**Crystals that contain germanium: formation energy, Poisson's ratio and density**

This page gathers formation energy, Poisson's ratio and density for 9 crystals that contain germanium. None of these numbers are measured. They come from rev-vdW-DF2 calculations run in VASP 6.6.1.

| crystal | formation energy (eV/atom) | Poisson's ratio | density (g/cm³) |
|---|---|---|---|
| GeS (Pnma) | -0.3976 | 0.2056 | 4.2 |
| GeS (rock salt) | -0.3521 | 0.1955 | 4.4 |
| GeSnS2 (Pmc2_1) | -0.4930 | 0.2230 | 4.7 |
| Ge2SeS (Pmn2_1) | -0.3144 | 0.2185 | 4.8 |
| La2GeI2 (R-3m) | -1.4890 | 0.2665 | 5.4 |
| Ge2O3 (Cmcm) | -1.4828 | 0.1819 | 5.5 |
| Ge2TeSe (Pmc2_1) | -0.1384 | 0.2679 | 5.6 |
| GeSnO2 (P4mm) | -1.3268 | 0.2717 | 5.8 |
| GePbC2 (P-6m2) | 1.6237 | 0.2694 | 7.0 |

On the whole, a higher density goes with a higher Poisson's ratio in this table. Expect some exceptions. An example that breaks the pattern: Ge2O3 (density 5.5 g/cm³, Poisson's ratio 0.1819) and GeSnS2 (density 4.7 g/cm³, Poisson's ratio 0.2230). Although the density of Ge2O3 is higher, its Poisson's ratio is lower. The mean Poisson's ratio is 0.2107 for the 4 crystals that contain sulfur and 0.2515 for all others.